# Density of states near the Fermi level and net spin moment per atom of crystals that contain cobalt

The density of states near the Fermi level and net spin moment per atom of 7 crystals that contain cobalt in this table come from PBEsol calculations in CP2K.

| crystal | structure | DOS within 0.2 eV of the Fermi level (states/eV per atom) | net moment per atom (μB) |
|---|---|---|---|
| Mn2CoPd | P4/mmm | 0.491 | 2.27 |
| CaCo2As2 | I4/mmm | 0.536 | 0.27 |
| Co3RuSi4 | R3 | 0.577 | 0.11 |
| ZrTiCoSi2 | I-4m2 | 0.879 | 0.23 |
| CoCu | R-3m | 0.911 | 0.84 |
| CoPd | NiAs type | 1.000 | 1.14 |
| CoO | rock salt | 1.782 | 1.49 |

CoO has the highest density of states near the Fermi level in the table, 1.782 states/eV per atom, and Mn2CoPd the lowest, 0.491 states/eV per atom. Here the net spin moment per atom says little about the density of states near the Fermi level.